**Table of density and elastic constant C12 for crystals of space group R3m that contain lead**

Calculations with MACE-MPA-0 in MACE 0.3.16 gave density and elastic constant C12 for 17 crystals of space group R3m that contain lead, as tabulated below.

| crystal | density (g/cm³) | C12 (GPa) |
|---|---|---|
| MgPbSeC | 5.624 | 22 |
| SnPb4Te2Se3 | 7.546 | 24 |
| Ge2SnPb | 6.451 | 27 |
| SiPb3 | 7.536 | 29 |
| MgPbTeSe | 6.436 | 29 |
| Ge5Sn4Pb | 5.813 | 31 |
| Mg4SiPb | 3.810 | 32 |
| Li4GaAu2Pb | 8.538 | 32 |
| Zn4PbSeS4 | 4.787 | 39 |
| CdPbSeS | 7.097 | 41 |
| InAu2Sn2Pb | 9.907 | 45 |
| Li4CdRh2Pb | 7.056 | 45 |
| Pt3SnPbTeS | 10.703 | 51 |
| Zn3PbS4 | 4.750 | 53 |
| Cu4PbP10 | 4.569 | 61 |
| Zr3Hf2Pb5O15 | 8.407 | 96 |
| HfTiPb2O6 | 8.912 | 178 |

No clear link between density and elastic constant C12 appears in these data.